## Results for crystals of space group P-3m1 that contain carbon: formation energy, mean nearest-neighbour distance, minimum optical phonon frequency and bulk modulus

You'll find 8 crystals of space group P-3m1 that contain carbon listed below together with their formation energy, mean nearest-neighbour distance, minimum optical phonon frequency and bulk modulus, each calculated with HSE06 using the unnamed code.

```
crystal  formation energy (eV/atom)  mean nearest-neighbour distance (Å)  min. optical phonon at Γ (cm⁻¹)  bulk modulus (GPa)
ZrNbC2                      -0.8535                                 2.27                              102              282.23
Zr3C2                       -0.8741                                 2.27                              121              150.58
ZrTiC2                      -0.9491                                 2.25                              111              251.38
Zr2VC3                      -0.7641                                 2.23                              132              264.31
Nb2VC3                      -0.6057                                 2.16                              137              331.05
TiAlWC                      -0.4593                                 2.26                               91              181.21
Ti2VC3                      -0.8877                                 2.11                              188              299.78
Ta2VC3                      -0.6469                                 2.16                              105              340.64
```

Broadly, the higher the bulk modulus, the smaller the mean nearest-neighbour distance, though the rule is not strict. There are exceptions, such as ZrNbC2 compared with ZrTiC2. The bulk modulus is higher for ZrNbC2, at 282.23 GPa rather than 251.38 GPa, and yet the mean nearest-neighbour distance is larger, at 2.27 Å rather than 2.25 Å.